Band gap and effective hole mass of crystals that contain hafnium

The values in this table are band gap and effective hole mass for 9 crystals that contain hafnium, calculated in SIESTA at the LDA+U level. The atomic positions and cell shapes were taken from a prior PBE relaxation. The mean atomic mass column comes from the chemical formula alone, not from the calculations.

```
crystal      structure  band gap (eV)  hole mass (mₑ)  mean atomic mass (u)
ZrHfSi2N4O2         P1            2.7           1.353                 41.39
HfTiSi2N4O2         P1            2.5           1.373                 37.06
CaHf2PbO6        I-42m            3.3           1.415                 70.03
CaHfTiPbO6         I-4            2.9           1.429                 56.96
HfNiO3             R-3            3.2           1.440                 57.04
HfSi2GeO8         P2/m            1.6           1.507                 36.27
Y2HfTiO7            Cm            4.4           1.520                 46.92
HfGeSn2O8         P2/m            0.9           1.703                 51.38
ZrHf3O8             P1            3.6           2.268                 62.89
```

I could not see any consistent connection between the mean atomic masses and the effective hole masses in this set.